## Electron affinity, minimum direct gap and ionisation energy of films with (100) faces that contain germanium

Listed here are 7 films with (100) faces that contain germanium with their electron affinity, minimum direct gap and ionisation energy, as calculated with r2SCAN in VASP 6.6.1.

```
crystal,crystal structure,film,electron affinity (eV),minimum direct gap (eV),ionisation energy (eV)
Ge2Sn(100),C2/m,"18.9 Å, H-capped",4.1,0.222,4.350
GeSn(100),Pmna,"8.6 Å, H-capped",3.8,1.019,4.598
Si2Ge(100),Imm2,"7.8 Å, H-capped",3.3,1.430,4.767
GeSiC2(100),P-4m2,"11.0 Å, H-capped",2.6,2.317,4.833
SiGe(100),Ama2,"3.9 Å, H-capped",2.8,2.364,5.143
Mg2Ge3O8(100),C2/m,14.6 Å,1.7,4.234,5.623
ThGeO4(100),I4_1/amd,10.9 Å,3.0,4.363,7.304
```

Ranking the crystals by minimum direct gap gives precisely the ranking by ionisation energy. Of the crystals listed, ThGeO4(100) has the highest ionisation energy, 7.304 eV, and Ge2Sn(100) the lowest, 4.350 eV.